Unnamed-code calculations at the r2SCAN+rVV10 level supplied the distance to the site's neighbours and gap between filled and empty levels of the 8 point defects in crystals that contain oxygen collected here.

<table>
<tr><th>crystal</th><th>crystal structure</th><th>defect</th><th>mean distance to neighbours (Å)</th><th>gap between filled and empty levels (eV)</th></tr>
<tr><td>Y2Si2O7</td><td>C2/m</td><td>Fe-doped, cell of 33 atoms</td><td>1.76</td><td>0.702</td></tr>
<tr><td>NiO2</td><td>CdI2 type</td><td>Pd-doped, cell of 54 atoms</td><td>1.97</td><td>1.210</td></tr>
<tr><td>SrTiO3</td><td>I4/mcm</td><td>Pt-doped, cell of 40 atoms</td><td>1.99</td><td>2.147</td></tr>
<tr><td>YCuO2</td><td>R-3m</td><td>Cd-doped, cell of 28 atoms</td><td>2.19</td><td>0.046</td></tr>
<tr><td>InO</td><td>I4/mmm</td><td>5.56% Pb</td><td>2.28</td><td>0.000</td></tr>
<tr><td>TiO2</td><td>rutile</td><td>6.25% La</td><td>2.31</td><td>0.000</td></tr>
<tr><td>AlWO4</td><td>C2/m</td><td>Br-doped, cell of 36 atoms</td><td>2.35</td><td>0.129</td></tr>
<tr><td>Y3BiO3</td><td>C2/m</td><td>P-doped, cell of 28 atoms</td><td>2.67</td><td>0.000</td></tr>
</table>

Pd-doped NiO2 and Pt-doped SrTiO3 have nearly the same distance to the site's neighbours, 1.97 Å and 1.99 Å, yet their gaps between filled and empty levels differ clearly: 1.210 eV against 2.147 eV. Crystals with a larger distance to the site's neighbours tend to have a smaller gap between filled and empty levels. The rule does not hold for every pair. Pt-doped SrTiO3 has a larger distance to the site's neighbours than Fe-doped Y2Si2O7 (1.99 Å against 1.76 Å), yet a larger gap between filled and empty levels (2.147 eV against 0.702 eV).